The table lists the mean nearest-neighbour distance, electron affinity and minimum direct gap of 10 films with (001) faces, calculated with PBE in ABINIT.

```
crystal,crystal structure,film,mean nearest-neighbour distance (Å),electron affinity (eV),minimum direct gap (eV)
KF(001),–,"8 Å, K at the surface",2.6829,0.9,5.14
KNa2F3(001),–,"8 Å, Na at the surface",2.4594,1.9,4.82
CaMgS2(001),–,"10 Å, Ca at the surface",2.6138,2.0,2.60
BaS(001),rock salt,9.6 Å,3.1631,2.0,2.17
MgS(001),–,"10 Å, Mg at the surface",2.5664,2.7,3.21
ScN(001),rock salt,4.5 Å,2.1292,2.8,0.53
TlI(001),rock salt,10.7 Å,3.4782,2.9,2.43
MgCdS2(001),–,"10 Å, Cd at the surface",2.6155,4.4,1.93
AgBr(001),rock salt,11.7 Å,2.8610,4.6,2.11
MgZnS2(001),–,"10 Å, Zn at the surface",2.4861,5.3,1.62
```

As a tendency, a larger minimum direct gap goes with a smaller electron affinity. AgBr(001) and ScN(001) run against this: AgBr(001) has the larger minimum direct gap (2.11 eV against 0.53 eV), yet its electron affinity is larger, 4.6 eV against 2.8 eV.